What follows is a table of 8 crystals that contain nitrogen together with their density and mean nearest-neighbour distance. The values are not measured but calculated, using PET-OMAD-S as implemented in UPET 0.3.1.

| crystal | structure | density (g/cm³) | mean nearest-neighbour distance (Å) |
|---|---|---|---|
| InB2SbN2 | Cm | 3.816 | 1.624 |
| In2BN3 | P3m1 | 6.357 | 1.856 |
| ZrSiGe2N4 | I-4 | 4.785 | 1.934 |
| CuAgN | P-6m2 | 7.778 | 1.971 |
| Ba2ZnN2 | I4/mmm | 5.584 | 2.123 |
| Sc2GaInN4 | Pmm2 | 6.168 | 2.191 |
| Hf4Ta2CN5 | P-3m1 | 14.353 | 2.211 |
| Hf3InN4 | Pm-3m | 12.463 | 2.274 |

Comparing the mean nearest-neighbour distance with the density, one finds that the two mostly rise together, a larger mean nearest-neighbour distance going with a higher density in most of the table. A departure from this tendency is seen for Ba2ZnN2 and In2BN3. Of the two, Ba2ZnN2 has the larger mean nearest-neighbour distance, 2.123 Å compared with 1.856 Å, whereas its density, 5.584 g/cm³, is lower than the 6.357 g/cm³ of In2BN3. Sc2GaInN4 and Hf4Ta2CN5 have nearly the same mean nearest-neighbour distance, 2.191 Å and 2.211 Å, but their densities differ clearly, at 6.168 g/cm³ and 14.353 g/cm³.